**Crystals that contain selenium: mean nearest-neighbour distance and band gap**

Here, 18 crystals that contain selenium are listed with their mean nearest-neighbour distance and band gap. Each value was computed with rVV10 in Quantum ESPRESSO 7.5.

| crystal | structure | mean nearest-neighbour distance (Å) | band gap (eV) |
|---|---|---|---|
| Ge2Pb2Te3Se3 | Cm | 2.83 | 0.00 |
| HSeC2 | C2/c | 1.38 | 0.80 |
| SiSe2 | P6_3/mmc | 2.61 | 0.00 |
| PbSe | CsCl type | 3.30 | 0.00 |
| Mo2SeS3 | P3m1 | 2.47 | 0.00 |
| GeSnSe2 | Pmn2_1 | 2.72 | 0.50 |
| BeCdSe2 | P-4m2 | 2.39 | 1.21 |
| IrOsSe4 | P2/m | 2.53 | 0.00 |
| Zr2SeS3 | P3m1 | 2.61 | 0.52 |
| Sn2SeS3 | P3m1 | 2.65 | 0.73 |
| CdSe | wurtzite | 2.68 | 0.28 |
| Sc2GeSe4 | R3m | 2.65 | 0.00 |
| PbSe | P6_3/mmc | 3.00 | 1.09 |
| GeSnTeSe | Pm | 2.78 | 0.39 |
| GaTlSeS | P-6m2 | 2.59 | 0.00 |
| ScGe2SbSe5 | P3m1 | 2.77 | 0.61 |
| PdSe2 | Pbca | 2.52 | 0.00 |
| W3MoSe8 | P-6m2 | 2.57 | 0.83 |

The mean nearest-neighbour distance does not show a clear connection to the band gap here.